Here we look at 17 crystals that contain molybdenum. Their transverse speed of sound, minimum optical phonon frequency, density and longitudinal speed of sound were calculated in SevenNet with SevenNet-0, and the table below shows the results.

```
crystal             transverse speed of sound (km/s)  min. optical phonon at Γ (cm⁻¹)  density (g/cm³)  longitudinal speed of sound (km/s)
MoSnS4 (Imma)                                  1.734                              -61            4.191                               3.280
MoSiC2 (P-4m2)                                 2.631                              160            5.295                               6.683
TaV2MoO8 (Cmmm)                                2.889                             -434            6.189                               6.390
CrMoN2 (Pmm2)                                  3.502                              127            7.736                               7.782
Nb3Mo2C2N3 (Amm2)                              3.973                               73            8.132                               7.459
TaWMoSi6 (Cm)                                  2.780                               82            8.266                               5.870
NbMoN2 (Pmm2)                                  3.688                              125            8.409                               7.201
W2MoSi6 (Fmmm)                                 2.706                               79            8.525                               5.919
W2MoSi6 (C2/m)                                 2.689                               81            8.527                               5.902
Al2RuMo5 (P-4m2)                               2.966                              114            8.627                               6.297
TiNbRuMo (F-43m)                               1.821                               84            8.841                               5.354
Hf2Ti2MoN5 (R3m)                               2.833                               59            9.755                               5.984
TaMo3C4 (Pm-3m)                                2.236                             -133           10.024                               6.105
TaWMoAs3 (P3m1)                                2.062                               70           11.260                               4.524
TaCo3Ru3Mo (P-4m2)                             1.677                               65           11.690                               4.721
WMoN2 (Cc)                                     3.375                               55           12.324                               6.705
W2MoN3 (Imm2)                                  2.689                               64           13.471                               6.000
```

On the whole, the transverse speed of sound rises along with the longitudinal speed of sound: where the longitudinal speed of sound is higher, the transverse speed of sound is usually higher too. Not every pair follows the trend. Compare MoSiC2 and Hf2Ti2MoN5: the longitudinal speed of sound is 6.683 km/s for MoSiC2 and 5.984 km/s for Hf2Ti2MoN5, while the transverse speed of sound is 2.631 km/s and 2.833 km/s, so here the transverse speed of sound is lower for the crystal whose longitudinal speed of sound is higher.

A further exception is TaMo3C4. Its longitudinal speed of sound of 6.105 km/s is higher than that of TaWMoSi6, which has 5.870 km/s, but its transverse speed of sound is lower, at 2.236 km/s compared with 2.780 km/s. The transverse speed of sound is highest for Nb3Mo2C2N3, at 3.973 km/s, and lowest for TaCo3Ru3Mo, at 1.677 km/s. For the 6 crystals in the table that contain nitrogen, the transverse speed of sound averages 3.343 km/s. The other crystals have a mean transverse speed of sound of 2.381 km/s.

When you look through the phonon frequencies in the table, keep in mind that a negative value stands for an imaginary frequency, so any such value shows that the structure is not stable in this form.